# Mean nearest-neighbour distance and density: results for crystals that contain selenium

We ran vdW-DF-cx calculations in Quantum ESPRESSO for 9 crystals that contain selenium. The table shows the resulting mean nearest-neighbour distance and density. The mean atomic mass is not a calculated result. It follows from the formula.

```
crystal             mean nearest-neighbour distance (Å)  density (g/cm³)  mean atomic mass (u)
WSeS (R3m)                                       2.4521             8.66                    98
HgSe (zinc blende)                               2.6698             7.92                   140
GaInTl2Se4 (I-42m)                               2.6950             7.17                   114
CuBSe2 (I-42d)                                   2.1542             5.78                    58
MgZnSe2 (R-3m)                                   2.6740             5.27                    62
In2SeS (R3m)                                     2.5908             5.15                    85
Cs2GaInSe4 (I-42m)                               2.7389             5.12                    96
MgZnSe2 (R3m)                                    2.4778             4.22                    62
Al2SeS (R3m)                                     2.3884             2.96                    41
```

Across the table, the density ranges from 2.96 g/cm³ for Al2SeS to 8.66 g/cm³ for WSeS. A higher density tends to go with a higher mean atomic mass. Compare CuBSe2 and Cs2GaInSe4. CuBSe2 has a higher density (5.78 g/cm³, against 5.12 g/cm³ for Cs2GaInSe4), but a lower mean atomic mass (58 u, against 96 u). Cs2GaInSe4 is less dense than CuBSe2 even with heavier atoms. Each atom takes up 31.0 Å³, against 16.7 Å³ in CuBSe2. Density is the mean atomic mass over the volume per atom, so the extra room decides it.